**Bulk moduli for a set of crystals of three elements**

Below you will find 12 crystals of three elements, together with their bulk moduli. These numbers were calculated using LAMMPS 22 Jul 2025 and Stillinger-Weber. Bear in mind that the mean atomic mass needs no calculation of this kind, since it comes straight from the formula.

```
crystal	mean atomic mass (u)	bulk modulus (GPa)
Zn6TeS5 (Cm)	56.7	88.57
Zn2HgS3 (P3m1)	71.3	85.07
Zn3Te2Se (C222_1)	88.4	68.61
Hg7Se2S5 (R3m)	123.0	63.17
Cd4HgS5 (P6_3mc)	81.1	62.50
Cd7HgS8 (Cm)	77.7	61.94
Zn6Te5Se (P-4m2)	92.4	57.63
Cd3Se2S (I-4m2)	87.9	55.94
Cd4HgSe5 (I-4m2)	104.5	53.14
Zn3HgTe4 (Cm)	113.4	52.67
Cd7HgTe8 (Cm)	125.5	42.59
Cd2HgTe3 (P3m1)	134.7	42.51
```

As a rule, crystals with a higher mean atomic mass have a lower bulk modulus, though there are exceptions. Compare Hg7Se2S5 with Cd3Se2S. Although Hg7Se2S5 has the higher mean atomic mass of the two (123.0 u and 87.9 u), its bulk modulus of 63.17 GPa is higher than the 55.94 GPa of Cd3Se2S.

The highest bulk modulus in this table is that of Zn6TeS5, 88.57 GPa, while the lowest is that of Cd2HgTe3, 42.51 GPa. If we pick out the 6 crystals that contain sulfur, their average bulk modulus is 69.53 GPa. For the others, it is 52.86 GPa.